# Calculated density of states near the Fermi level and work function of films with (100) faces

Calculations with BLYP in SIESTA provided the density of states near the Fermi level and work function for the 15 films with (100) faces in the following table. With PBEsol, the crystal structures had been relaxed prior to the calculations reported here.

```
crystal        crystal structure    film  DOS within 0.2 eV of the Fermi level (states/eV per atom)  work function (eV)
HfTi2(100)                  C2/m   9.7 Å                                                       1.44                 3.3
Ti2Co(100)                I4/mmm  11.8 Å                                                       1.17                 2.8
MnFe6(100)                  C2/m  13.1 Å                                                       1.06                 3.6
Hf4ZnAu(100)                C2/m  22.7 Å                                                       1.02                 3.0
Hf2Pd(100)                I4/mmm   4.9 Å                                                       0.97                 2.9
Al2CoNi(100)                Pmma   4.0 Å                                                       0.76                 4.1
TiSi(100)                   Cmmm  10.9 Å                                                       0.63                 3.2
Ti2Si3Ge(100)                 C2   8.4 Å                                                       0.48                 3.6
AlPb(100)                   C2/m  15.8 Å                                                       0.48                 3.3
NiPdSiGe(100)             Pmn2_1   6.9 Å                                                       0.43                 4.1
AlGa(100)                   Cmmm  18.2 Å                                                       0.41                 3.6
NiB(100)                    Cmcm   8.7 Å                                                       0.40                 4.5
TiNbO4(100)                I-4m2   3.9 Å                                                       0.39                 3.6
WO2(100)                  rutile  12.4 Å                                                       0.34                 5.7
Pd2SiGe(100)                P2_1   9.8 Å                                                       0.31                 4.1
```

There is a tendency for the work function to be smaller where the density of states near the Fermi level is higher. Compared with TiSi(100), MnFe6(100) has the higher density of states near the Fermi level (1.06 states/eV per atom against 0.63 states/eV per atom), but its work function, 3.6 eV, is larger than the 3.2 eV of TiSi(100). Of all entries, WO2(100) has the largest work function (5.7 eV) and Ti2Co(100) the smallest (2.8 eV). Split by whether they contain hafnium, the crystals give mean values of work function of 3.1 eV for the 3 that do and 3.9 eV for those that do not.